Crystals of space group Pmmn: mean nearest-neighbour distance and density

Using LAMMPS with EAM, we calculated the mean nearest-neighbour distance and density of 13 crystals of space group Pmmn. The table summarises these values. We should keep in mind that the mean atomic mass comes from the formula alone, not from the calculations.

```
crystal	mean nearest-neighbour distance (Å)	density (g/cm³)	mean atomic mass (u)
AlNi	2.43	5.81	42.8
FeNi	2.48	8.44	57.3
CoCu	2.50	8.87	61.2
FeNi3	2.43	9.13	58.0
Co3Ag	2.55	9.24	71.2
NiPd	2.57	10.43	82.6
Cu3Pb	2.60	10.57	99.5
Ag3Au	2.85	12.78	130.1
AgAu	2.84	15.04	152.4
AuPd3Pt	2.74	15.59	142.3
NiPt	2.51	16.61	126.9
CuPt	2.54	16.66	129.3
TaPt3	2.72	19.79	191.5
```

Crystals with a higher mean atomic mass mostly have a larger mean nearest-neighbour distance as well, although this is a tendency rather than a strict rule. Not every pair follows this. Although TaPt3 has a higher mean atomic mass than Ag3Au (191.5 u against 130.1 u), its mean nearest-neighbour distance is smaller (2.72 Å against 2.85 Å). NiPt and Co3Ag form a further exception. The mean atomic mass of NiPt is higher (126.9 u against 71.2 u for Co3Ag), while the mean nearest-neighbour distance of NiPt is smaller, with 2.51 Å against 2.55 Å.